The effective electron mass and electronic permittivity of crystals that contain nitrogen

Each of the 11 crystals that contain nitrogen in the table has its effective electron mass and electronic permittivity from a calculation with PBEsol, run in Quantum ESPRESSO 7.5. The crystal structures had been relaxed with PBE before these calculations.

| crystal | electron mass (mₑ) | electronic relative permittivity |
|---|---|---|
| YScGaN3 (P3m1) | 0.36 | 9.863 |
| ScInN2 (R-3m) | 0.40 | 9.328 |
| Y2InN3 (P-3m1) | 0.42 | 9.269 |
| B4PN3 (P-43m) | 0.35 | 6.153 |
| GaN (wurtzite) | 0.15 | 6.060 |
| Mg4HfN4 (P-43m) | 0.34 | 5.665 |
| GaAlN2 (P3m1) | 0.22 | 5.234 |
| BN (wurtzite) | 0.41 | 4.649 |
| AlN (wurtzite) | 0.29 | 4.610 |
| CaCN2 (R-3m) | 0.61 | 3.387 |
| H4NF (P6_3mc) | 0.63 | 1.781 |

No clear connection between the effective electron mass and the electronic permittivity appears among these crystals. The effective electron mass ranges from 0.15 mₑ for GaN to 0.63 mₑ for H4NF.